## Crystals of space group P3m1 that contain iodine: lattice parameter a and shear modulus

Entries: 8 crystals of space group P3m1 that contain iodine. For each, lattice parameter a and shear modulus as calculated with LDA (SIESTA).

| crystal | a (Å) | shear modulus (GPa) |
|---|---|---|
| Li4I3Cl | 4.4165 | 4.9 |
| MgZnAsI | 4.3314 | 5.6 |
| CuAgI2 | 4.2934 | 7.9 |
| MgZnPI | 4.2224 | 8.1 |
| Mg2PI | 4.2892 | 8.8 |
| Zn2PI | 4.0008 | 17.0 |
| Be2AsI | 3.7656 | 25.6 |
| Be2PI | 3.6753 | 27.6 |

Li4I3Cl has the largest lattice parameter a in the table, 4.4165 Å. Be2PI has the smallest, 3.6753 Å. Crystals with a higher shear modulus mostly have a smaller lattice parameter a. Exception: Mg2PI has the higher shear modulus (8.8 GPa vs 8.1 GPa for MgZnPI), but its lattice parameter a is larger (4.2892 Å vs 4.2224 Å). Averaged over the 3 crystals that contain magnesium, the lattice parameter a is 4.2810 Å. Over the rest it is 4.0303 Å.